# Crystals that contain oxygen: maximum atomic spin moment and volume per atom

The values in this table are calculated maximum atomic spin moment and volume per atom for 15 crystals that contain oxygen, obtained with PBE+U as implemented in VASP.

| crystal | max. spin moment of an atom (μB) | volume per atom (Å³) |
|---|---|---|
| LiV2O2F3 (Cc) | 1.95 | 11.4 |
| Mg3V2O8 (Cmce) | 0.00 | 11.5 |
| FeCu2Mo2O8 (P-1) | 3.73 | 11.5 |
| Co2Si2O7 (C2/c) | 3.09 | 11.7 |
| La2Cr2SiO9 (C2/m) | 2.47 | 12.3 |
| LuZn4FeO7 (P6_3/mmc) | 4.32 | 12.5 |
| Fe4B3C3O15 (R3) | 4.33 | 13.0 |
| Sr2LuV3O8 (P4mm) | 1.87 | 13.0 |
| Ba3V2WO9 (P6_3/mmc) | 1.84 | 14.0 |
| Sr3MnGe5O14 (P321) | 4.61 | 14.0 |
| KNaMnO3 (Cmcm) | 2.97 | 14.4 |
| Sr2MnSn2O7 (P-42_1m) | 4.55 | 17.7 |
| CsLi2FeO3 (Pmmn) | 4.14 | 19.0 |
| Cs3Ni2O4 (F222) | 1.83 | 19.6 |
| Cs6Fe2O5 (C2/m) | 3.65 | 27.1 |

- Within this table, the volume per atom does not follow the maximum atomic spin moment in any clear way.
- Averaged over the 3 crystals that contain caesium, the volume per atom is 21.9 Å³. For the rest it is 13.1 Å³.
- The volume per atom is largest for Cs6Fe2O5 (27.1 Å³) and smallest for LiV2O2F3 (11.4 Å³).